**Gap between filled and empty levels and maximum atomic spin moment of point defects in crystals that contain oxygen: calculated values**

Listed below are the gap between filled and empty levels and maximum atomic spin moment of 9 point defects in crystals that contain oxygen. All values were calculated at the mBJ level, with VASP used throughout. Structural relaxation had been performed with r2SCAN before the calculations reported here.

| crystal | crystal structure | defect | gap between filled and empty levels (eV) | max. spin moment of an atom (μB) |
|---|---|---|---|---|
| HfVO4 | Pmn2_1 | V-on-Hf antisite, cell of 24 atoms | 0.66 | 1.633 |
| YAlO3 | R32 | 16.7% N | 2.93 | 0.566 |
| RhBO3 | R-3c | Pt-doped, cell of 40 atoms | 0.00 | 0.539 |
| Mg2TiSiO6 | R3 | Mg-on-Ti antisite, cell of 40 atoms | 0.00 | 0.443 |
| SiGe2SnO8 | C2/m | 12.5% Cl | 0.00 | 0.432 |
| LaYNb2O8 | C2 | 25% Zr | 0.22 | 0.427 |
| Lu4S5O | C2 | 20% As | 1.12 | 0.374 |
| SiO2 | P3_221 | 11.1% Sb | 2.40 | 0.253 |
| ZrHfO4 | Pmn2_1 | Sc-doped, cell of 24 atoms | 0.00 | 0.216 |

The maximum atomic spin moment and the gap between filled and empty levels appear to be unrelated within this set. Of all entries, the V-on-Hf antisite in HfVO4 has the largest maximum atomic spin moment and Sc-doped ZrHfO4 the smallest, with 1.633 μB and 0.216 μB respectively.